**The defect formation energy and outward shift of the neighbours of lutetium vacancies from calculation**

This table covers 6 lutetium vacancies. For each of them it gives the defect formation energy and outward shift of the neighbours. The values come from PET-MAD-S 1.6 calculations run in UPET 0.3.1.

| crystal | crystal structure | defect | defect formation energy (eV) | mean outward shift of neighbours (Å) |
|---|---|---|---|---|
| LuRu2Si2 | I4/mmm | Lu vacancy, cell of 24 atoms | 4.631 | 0.00 |
| LuYSe2F2 | R-3m | Lu vacancy, cell of 23 atoms | 8.472 | 0.04 |
| LuPtBi | half-Heusler | Lu vacancy, cell of 23 atoms | 3.685 | 0.10 |
| LuInAu2 | Heusler | Lu vacancy, cell of 31 atoms | 2.736 | -0.32 |
| LuMg | CsCl type | Lu vacancy, cell of 31 atoms | 1.434 | -0.22 |
| LuCu5 | F-43m | Lu vacancy, cell of 23 atoms | 2.299 | -0.05 |

The Lu vacancy in LuYSe2F2 has the highest defect formation energy of the table, 8.472 eV. The Lu vacancy in LuMg has the lowest, 1.434 eV. The table shows a tendency. A higher defect formation energy usually comes with a larger outward shift of the neighbours. Compare the Lu vacancy in LuRu2Si2 with the Lu vacancy in LuPtBi. The Lu vacancy in LuRu2Si2 has the higher defect formation energy of the two, 4.631 eV against 3.685 eV. Its outward shift of the neighbours is still smaller, 0.00 Å against 0.10 Å. This pair is an exception. Defect charge: neutral. Reference for exchanged atoms: the pure elements.